The table lists density, volume per atom and formation energy for 10 crystals of space group Imm2 that contain phosphorus, all calculated with PBE in GPAW 26.7.0.

| crystal | density (g/cm³) | volume per atom (Å³) | formation energy (eV/atom) |
|---|---|---|---|
| Ga3SbAsP | 4.85 | 24.90 | -0.266 |
| In5Sb2As2P | 5.31 | 31.23 | -0.184 |
| NbVP2 | 5.80 | 14.74 | -0.917 |
| Ta4Nb4PC7 | 10.30 | 12.20 | -0.252 |
| Al3SbAsP | 3.47 | 24.63 | -0.385 |
| B3PN2 | 3.25 | 7.77 | -0.483 |
| Ga3As2P | 4.68 | 23.04 | -0.364 |
| In3SbAsP | 5.21 | 30.41 | -0.181 |
| Al2In6Sb2As5P | 4.97 | 29.07 | -0.247 |
| Nb3AsP2 | 6.96 | 16.53 | -0.924 |

On the whole, a higher formation energy went with a larger volume per atom in this table. Ta4Nb4PC7 and Al3SbAsP did not fit the tendency. Ta4Nb4PC7 had the higher formation energy, -0.252 eV/atom against -0.385 eV/atom, and still the smaller volume per atom, 12.20 Å³ against 24.63 Å³.

Going down the group in Al3SbAsP -0.385 eV/atom, Ga3SbAsP -0.266 eV/atom, In3SbAsP -0.181 eV/atom, the formation energy increased at every step. At the top of the range in formation energy stood In3SbAsP with -0.181 eV/atom, and at the bottom Nb3AsP2 with -0.924 eV/atom. A mean formation energy of -0.698 eV/atom was found for the 3 crystals that contain niobium, and of -0.301 eV/atom for the others. Measured volumes are usually slightly smaller than those from PBE, so the calculated densities are slightly too low.